### Comparison of crystals that contain germanium by degree of spin polarisation near the Fermi level, maximum atomic spin moment and Fermi velocity

Listed are 6 crystals that contain germanium together with their degree of spin polarisation near the Fermi level, maximum atomic spin moment and Fermi velocity. The numbers come from calculations with PW91, run in FLEUR. Structures were relaxed with PBEsol first, and the properties were then calculated on those fixed structures with a different method. Keep in mind that the mean atomic mass is simply worked out from the formula and is not an output of the calculations.

| crystal | degree of spin polarisation (%) | max. spin moment of an atom (μB) | mean Fermi velocity (×10⁵ m/s) | mean atomic mass (u) |
|---|---|---|---|---|
| MnRu2Ge (Heusler) | 93.60 | 2.861 | 3.0 | 82.4 |
| FeGe (zinc blende) | 71.37 | 1.901 | 2.1 | 64.2 |
| FeGe (P6_3/mmc) | 58.98 | 1.878 | 2.7 | 64.2 |
| MnNi2Ge (Heusler) | 26.40 | 3.268 | 4.1 | 61.2 |
| Fe3Ge (Fm-3m) | 17.75 | 2.548 | 2.8 | 60.0 |
| Fe3Ge (Cu3Au type) | 61.76 | 2.151 | 2.5 | 60.0 |

As a rough rule in this set, the higher the degree of spin polarisation near the Fermi level, the higher the mean atomic mass, with some pairs breaking the pattern. Fe3Ge (Cu3Au type) runs against this trend. Its degree of spin polarisation near the Fermi level is higher than that of MnNi2Ge (61.76 % against 26.40 %), yet its mean atomic mass is lower (60.0 u against 61.2 u).